# Computed work function and mean nearest-neighbour distance of selected films with (11-20) faces

For each of 11 films with (11-20) faces, the table lists the work function and mean nearest-neighbour distance. These are computed values, obtained with PBEsol as implemented in VASP.

| crystal | crystal structure | film | work function (eV) | mean nearest-neighbour distance (Å) |
|---|---|---|---|---|
| Lu(11-20) | hcp | 8.6 Å | 3.16 | 3.274 |
| Ti2N(11-20) | R-3m | 6.0 Å | 3.29 | 1.977 |
| WMoN2(11-20) | P3m1 | 4.4 Å | 3.72 | 1.956 |
| ZrRuN2(11-20) | R-3m | 9.9 Å | 4.07 | 2.112 |
| VGe2Sb(11-20) | R3m | 5.5 Å | 4.30 | 2.511 |
| FeNi(11-20) | R-3m | 4.9 Å | 4.38 | 2.394 |
| InAuSb2(11-20) | P3m1 | 8.6 Å | 4.43 | 2.689 |
| TaN(11-20) | – | 7 Å, Ta at the surface | 4.48 | 2.135 |
| CuIr(11-20) | WC type | 4.0 Å | 4.59 | 2.469 |
| Ni2MoSi3(11-20) | R3m | 7.5 Å | 4.75 | 2.295 |
| NiS(11-20) | NiAs type | 3.4 Å | 5.01 | 2.202 |

Sorting the crystals by work function does not bring the mean nearest-neighbour distance into any recognisable order.